**Calculated minimum direct gaps of crystals of two elements**

Using FLEUR MaX-R8.1 at the LDA level, we obtain the minimum direct gaps for 8 crystals of two elements. The table below summarizes them. The crystal structures used here come from an earlier relaxation with rVV10. The formula of each crystal fixes its mean atomic mass, so this column is not a computed result.

| crystal | mean atomic mass (u) | minimum direct gap (eV) |
|---|---|---|
| SnS (Pnma) | 75.38 | 1.00 |
| SnS2 (P4_2/nmc) | 60.94 | 0.51 |
| GaN (Fmm2) | 41.87 | 1.58 |
| MgCl2 (P4/mmm) | 31.74 | 2.91 |
| SiS2 (P4_2/nmc) | 30.74 | 1.75 |
| BP (zinc blende) | 20.89 | 3.34 |
| SiC (zinc blende) | 20.05 | 4.48 |
| BN (Fmm2) | 12.41 | 4.35 |

A higher mean atomic mass tends to go with a smaller minimum direct gap in this table. One exception concerns SnS and SnS2: SnS has the higher mean atomic mass, 75.38 u compared with 60.94 u, but its minimum direct gap, 1.00 eV, is larger than the 0.51 eV of SnS2.